Effective hole mass, effective electron mass and minimum direct gap in a set of crystals that contain sulfur

For 6 crystals that contain sulfur, the effective hole mass, effective electron mass and minimum direct gap were calculated with AM05, using Quantum ESPRESSO, and are listed in the table. The crystal structures had been relaxed with PBEsol before these calculations. The column for mean atomic mass needs no calculation, since the formula determines it.

```json
[
  {"crystal": "GaBSO2", "structure": "Ima2", "mean atomic mass (u)": 29, "hole mass (mₑ)": 3.18, "electron mass (mₑ)": 0.363, "minimum direct gap (eV)": 2.20},
  {"crystal": "AlInS3", "structure": "P6_3/mmc", "mean atomic mass (u)": 48, "hole mass (mₑ)": 0.78, "electron mass (mₑ)": 0.147, "minimum direct gap (eV)": 1.18},
  {"crystal": "SnS2", "structure": "I-42d", "mean atomic mass (u)": 61, "hole mass (mₑ)": 0.57, "electron mass (mₑ)": 0.314, "minimum direct gap (eV)": 1.80},
  {"crystal": "Mg4TeS3", "structure": "P3m1", "mean atomic mass (u)": 40, "hole mass (mₑ)": 0.47, "electron mass (mₑ)": 0.250, "minimum direct gap (eV)": 1.45},
  {"crystal": "Zn4TeS3", "structure": "P3m1", "mean atomic mass (u)": 61, "hole mass (mₑ)": 0.27, "electron mass (mₑ)": 0.143, "minimum direct gap (eV)": 0.31},
  {"crystal": "Cd3Se2S", "structure": "I-4m2", "mean atomic mass (u)": 88, "hole mass (mₑ)": 0.20, "electron mass (mₑ)": 0.070, "minimum direct gap (eV)": 0.65}
]
```

Among these crystals, GaBSO2 has the largest effective electron mass (0.363 mₑ) and Cd3Se2S the smallest (0.070 mₑ). In most cases, a crystal whose minimum direct gap is larger also has a larger effective electron mass. For Cd3Se2S and Zn4TeS3, the relation is reversed. The minimum direct gap of Cd3Se2S is larger (0.65 eV against 0.31 eV), but its effective electron mass is smaller (0.070 mₑ against 0.143 mₑ).